## Crystals of space group Pm: calculated minimum optical phonon frequency, mean nearest-neighbour distance and maximum zone-centre phonon frequency without LO shift

Calculated minimum optical phonon frequency, mean nearest-neighbour distance and maximum zone-centre phonon frequency without LO shift of 9 crystals of space group Pm are collected in the table. All values were obtained with PET-OMat-S+D3(BJ) in UPET.

| crystal | min. optical phonon at Γ (cm⁻¹) | mean nearest-neighbour distance (Å) | max. phonon at Γ, no LO shift (cm⁻¹) |
|---|---|---|---|
| ScSb3Te4Se2 | 44.69 | 2.8651 | 222.2 |
| In4TeSe2S | 34.14 | 2.6432 | 268.7 |
| ZrHfSe2S2 | 68.41 | 2.5846 | 310.3 |
| V3B3N8 | −100.04 | 1.6400 | 1318.5 |
| Sb4S4I3Br | 30.82 | 2.6987 | 313.1 |
| BiSb3Te3Se3 | 43.67 | 2.9287 | 178.7 |
| WMo3Se3S5 | 25.68 | 2.4298 | 444.6 |
| GeSn2N4 | −157.31 | 1.9477 | 812.7 |
| Bi2Sb2Te3Se3 | 35.33 | 2.9052 | 170.8 |

The mean nearest-neighbour distance spans from 1.6400 Å for V3B3N8 to 2.9287 Å for BiSb3Te3Se3. Crystals with a larger mean nearest-neighbour distance tend to have a lower maximum zone-centre phonon frequency without LO shift. Compared with In4TeSe2S, Sb4S4I3Br has a larger mean nearest-neighbour distance (2.6987 Å against 2.6432 Å) but a higher maximum zone-centre phonon frequency without LO shift (313.1 cm⁻¹ against 268.7 cm⁻¹), contrary to the trend.

Negative entries in the table denote imaginary phonon frequencies, which indicate that the structure is not stable in this form.